# Electron affinity, band gap and ionisation energy across a set of films that contain phosphorus

Below, electron affinity, band gap and ionisation energy for 11 films that contain phosphorus. All of it was calculated in GPAW 26.7.0 at the r2SCAN+D3(BJ) level. We used structures already relaxed with PBEsol and did not relax them again.

| crystal | crystal structure | film | electron affinity (eV) | band gap (eV) | ionisation energy (eV) |
|---|---|---|---|---|---|
| AlP(110) | zinc blende | 3.9 Å | 3.70 | 2.61 | 6.3 |
| GaIn2P3(100) | I-4m2 | 4.0 Å | 3.73 | 1.81 | 5.5 |
| GaP(10-10) | wurtzite | 13.3 Å | 3.85 | 1.62 | 5.5 |
| GaIn2AsP2(100) | Imm2 | 8.2 Å | 3.90 | 1.44 | 5.3 |
| Ga5As3P2(100) | Imm2 | 7.9 Å | 4.03 | 1.36 | 5.4 |
| Al2Ga2In2As3P3(100) | – | 8 Å, P at the surface | 4.10 | 1.36 | 5.5 |
| GaInP2(100) | Pmn2_1 | 10.0 Å | 4.15 | 1.35 | 5.5 |
| Ga3As2P(11-20) | P3m1 | 9.9 Å | 4.23 | 1.08 | 5.3 |
| Al2GaAs2P(11-20) | P3m1 | 5.9 Å | 5.02 | 0.58 | 5.6 |
| BP(110) | zinc blende | 6.4 Å | 5.10 | 0.88 | 6.0 |
| BeSiP2(11-20) | R3m | 9.0 Å | 5.27 | 0.24 | 5.5 |

- As the band gap goes up, the electron affinity mostly goes down.
- The trend fails for BP(110) and Al2GaAs2P(11-20). BP(110) leads in band gap, 0.88 eV to 0.58 eV, and yet its electron affinity of 5.10 eV is larger than the 5.02 eV of Al2GaAs2P(11-20).
- Looking at band gap, the range runs from 0.24 eV for BeSiP2(11-20) up to 2.61 eV for AlP(110).